Computed values: densities of states near the Fermi level of crystals of space group P6_3/mmc

FLEUR MaX-R8.1 was used with LDA to calculate the densities of states near the Fermi level of 10 crystals of space group P6_3/mmc. The table gives the results. The structures used here come from an earlier relaxation with r2SCAN. The mean atomic mass comes from the formula alone. No calculation is needed for it.

| crystal | DOS within 0.2 eV of the Fermi level (states/eV per atom) | mean atomic mass (u) |
|---|---|---|
| Sn | 0.1 | 118.7 |
| Hf3C2 | 0.3 | 111.9 |
| Zr3C2 | 0.3 | 59.5 |
| Nb2PC | 0.3 | 57.2 |
| Pt2Si | 0.4 | 139.4 |
| In3Cu | 0.4 | 102.0 |
| V2GaC | 0.6 | 45.9 |
| NbN | 0.6 | 53.5 |
| V3Si | 1.5 | 45.2 |
| Pt | 1.8 | 195.1 |

Knowing the density of states near the Fermi level of a crystal in this table says little about its mean atomic mass. The density of states near the Fermi level ranges from 0.1 states/eV per atom for Sn to 1.8 states/eV per atom for Pt.